**Crystals of two elements: bulk modulus, effective electron mass, elastic constant C11 and elastic constant C33**

The table lists the bulk modulus, effective electron mass, elastic constant C11 and elastic constant C33 of 6 crystals of two elements, calculated with PBEsol in VASP.

| crystal | structure | bulk modulus (GPa) | electron mass (mₑ) | C11 (GPa) | C33 (GPa) |
|---|---|---|---|---|---|
| MgSe | wurtzite | 48.0 | 0.189 | 69.17 | 68.28 |
| BaS3 | P-42_1m | 41.1 | 0.541 | 66.75 | 66.14 |
| Ga2S3 | R-3c | 94.5 | 0.073 | 154.56 | 157.45 |
| AuF | I4_1/amd | 26.3 | 1.533 | 30.19 | 43.08 |
| LiCl | wurtzite | 26.1 | 0.512 | 36.93 | 35.18 |
| Si9C | I-4 | 109.2 | 0.258 | 190.31 | 183.57 |

Si9C has the highest bulk modulus in the table, 109.2 GPa, and LiCl the lowest, 26.1 GPa. Sorted by elastic constant C33, the crystals stand in exactly the same order as sorted by bulk modulus.